**Minimum direct gap and energy above the bulk for a set of sheets that contain hydrogen**

Listed below are 8 sheets that contain hydrogen together with their minimum direct gap and energy above the bulk, as calculated in VASP at the r2SCAN+D3(BJ) level.

| crystal | form | minimum direct gap (eV) | energy above the bulk (J/m²) |
|---|---|---|---|
| MgAl2H8 | single layer | 5.505 | 0.39 |
| ScHO2 | single layer | 4.733 | 0.91 |
| LiHO | 2 layers | 4.646 | 0.46 |
| CaH2O2 | 2 layers | 4.471 | 0.53 |
| MgH2O2 | single layer | 4.023 | 0.65 |
| CdH2O2 | single layer | 2.884 | 0.59 |
| ZnCdH4O4 | single layer | 2.848 | 0.61 |
| SiH | 2 layers | 2.545 | 0.18 |

Of the crystals listed, MgAl2H8 has the largest minimum direct gap (5.505 eV) and SiH the smallest (2.545 eV). The minimum direct gap and the energy above the bulk show no obvious connection across these crystals.